**Minimum direct gaps of crystals that contain aluminium**

The following table gives the minimum direct gaps of 13 crystals that contain aluminium. The values are results of mBJ calculations carried out in VASP 6.6.1. The structures used here come from an earlier relaxation carried out with PBE. The column of mean atomic mass derives from the formula alone, not from the calculations.

| crystal | mean atomic mass (u) | minimum direct gap (eV) |
|---|---|---|
| AlAsO4 (P3_121) | 27.65 | 6.301 |
| LuAlO3 (P6_3/mmc) | 49.99 | 6.052 |
| AlGaO3 (R-3) | 28.94 | 5.802 |
| Sc3AlO6 (Cm) | 25.78 | 5.000 |
| YAl4GaN6 (Cm) | 29.22 | 4.089 |
| ScAl4InN6 (Cm) | 29.31 | 3.953 |
| GaAlN2 (Pmn2_1) | 31.18 | 3.818 |
| AlGaS3 (R3c) | 38.58 | 2.519 |
| YSc2AlN4 (R3m) | 32.73 | 2.225 |
| ScAlBi2O6 (P4/mmm) | 58.59 | 1.905 |
| AlFe2BiO6 (R3) | 44.36 | 1.889 |
| AlInAs2 (R3m) | 72.91 | 1.186 |
| AlGa2InAs4 (Pm) | 72.62 | 0.907 |

Of the crystals in the table, AlAsO4 has the largest minimum direct gap, at 6.301 eV, and AlGa2InAs4 the smallest, at 0.907 eV. On the whole, the minimum direct gap is smaller where the mean atomic mass is higher.

An exception is LuAlO3: its mean atomic mass is higher than that of ScAl4InN6 (49.99 u against 29.31 u), yet its minimum direct gap is larger (6.052 eV against 3.953 eV). A mean minimum direct gap of 2.015 eV is found for the 3 crystals that contain indium, and of 3.960 eV for the rest. These results do not indicate which of the crystals can be prepared. Some of them have so far existed only on paper.